### Crystals of space group Cm: minimum direct gaps

This table lists the minimum direct gaps of 7 crystals of space group Cm. The values were calculated with G0W0@PBE in VASP 6.6.1. The structures used here come from an earlier relaxation with rev-vdW-DF2. The mean atomic mass follows from the formula alone. No calculation was needed for it.

```json
[
  {"crystal": "BaSn3O4", "minimum direct gap (eV)": 1.20, "mean atomic mass (u)": 69.7},
  {"crystal": "Sn4Se5S3", "minimum direct gap (eV)": 1.23, "mean atomic mass (u)": 80.5},
  {"crystal": "Sn3PbO4", "minimum direct gap (eV)": 1.86, "mean atomic mass (u)": 78.4},
  {"crystal": "MgSn3O4", "minimum direct gap (eV)": 1.88, "mean atomic mass (u)": 55.6},
  {"crystal": "CdGeSn2O4", "minimum direct gap (eV)": 2.08, "mean atomic mass (u)": 60.8},
  {"crystal": "B3PN2", "minimum direct gap (eV)": 2.57, "mean atomic mass (u)": 15.2},
  {"crystal": "MgGeSn2O4", "minimum direct gap (eV)": 2.99, "mean atomic mass (u)": 49.8}
]
```

The minimum direct gap and the mean atomic mass seem to move in opposite directions. There may be exceptions to this. The trend does not hold for Sn4Se5S3 and BaSn3O4. Sn4Se5S3 has a minimum direct gap of 1.23 eV, while BaSn3O4 has 1.20 eV. However, Sn4Se5S3 has a mean atomic mass of 80.5 u, which is higher than the 69.7 u of BaSn3O4.